## Computed distance to the site's neighbours and maximum atomic spin moment of point defects in crystals that contain oxygen

For 10 point defects in crystals that contain oxygen, the table gives the distance to the site's neighbours and maximum atomic spin moment. These values come from calculations with PBE, carried out in VASP 6.6.1.

| crystal | crystal structure | defect | mean distance to neighbours (Å) | max. spin moment of an atom (μB) |
|---|---|---|---|---|
| BiFeO3 | R3c | Si-doped, cell of 30 atoms | 1.8621 | 3.8 |
| Mg2SiGeO6 | R3 | Fe-doped, cell of 40 atoms | 1.9093 | 1.7 |
| Sr2RuSnO6 | I4/m | 16.7% N | 1.9962 | 1.6 |
| YMn2O4 | C2/c | 12.5% Fe | 2.0215 | 4.4 |
| HfV2MoO8 | Cmmm | Ni-doped, cell of 24 atoms | 2.0702 | 1.3 |
| GeSn3O8 | Immm | N-doped, cell of 24 atoms | 2.0871 | 0.6 |
| AlGaO3 | R3 | Ge-doped, cell of 40 atoms | 2.0910 | 0.3 |
| MgSn2PbO6 | R3 | N-doped, cell of 30 atoms | 2.1507 | 0.3 |
| MgO2 | Pa-3 | 12.5% Cl | 2.2069 | 0.5 |
| Ba2SnO4 | Pbam | Ga-doped, cell of 28 atoms | 2.3692 | 0.3 |

On the whole, crystals with a larger maximum atomic spin moment have a smaller distance to the site's neighbours, though there are exceptions. YMn2O4 with 12.5% Fe does not fit this tendency: its maximum atomic spin moment is larger than that of Fe-doped Mg2SiGeO6 (4.4 μB against 1.7 μB), yet its distance to the site's neighbours is larger (2.0215 Å against 1.9093 Å). MgO2 with 12.5% Cl and Ge-doped AlGaO3 also fail to follow the pattern. The values 0.5 μB and 0.3 μB give MgO2 with 12.5% Cl the larger maximum atomic spin moment, but MgO2 with 12.5% Cl reaches a distance to the site's neighbours of 2.2069 Å, which is larger than the 2.0910 Å of Ge-doped AlGaO3. Of all the crystals listed, Ga-doped Ba2SnO4 has the largest distance to the site's neighbours (2.3692 Å) and Si-doped BiFeO3 the smallest (1.8621 Å).